# Minimum direct gaps for a set of crystals that contain germanium

Below you will find 10 crystals that contain germanium, together with their minimum direct gaps. These numbers were calculated using PySCF and PBE. Unlike the other columns, the mean atomic mass is simply worked out from the formula of each crystal.

```
crystal,mean atomic mass (u),minimum direct gap (eV)
TiPtGe (half-Heusler),105.2,1.8
GeTe (rock salt),100.1,0.3
RuGeS (Pmn2_1),68.6,0.9
Si3Ge4Sn (P-4m2),61.7,0.3
MoGePbO6 (P312),52.4,0.7
SrMoGeO6 (P312),39.1,2.0
Ge3N4 (Fd-3m),39.1,1.9
Zr2GeO6 (C2),39.0,4.6
CaMoGeO6 (P312),33.9,2.1
SiGeO4 (P2_1),27.5,4.2
```

Two crystals can share nearly the same mean atomic mass and still differ in minimum direct gap: Ge3N4 has 39.1 u and 1.9 eV, while Zr2GeO6 has 39.0 u and 4.6 eV. In most cases, a crystal whose mean atomic mass is higher has a smaller minimum direct gap. Compare TiPtGe with Si3Ge4Sn. Although TiPtGe has the higher mean atomic mass of the two (105.2 u and 61.7 u), its minimum direct gap of 1.8 eV is larger than the 0.3 eV of Si3Ge4Sn.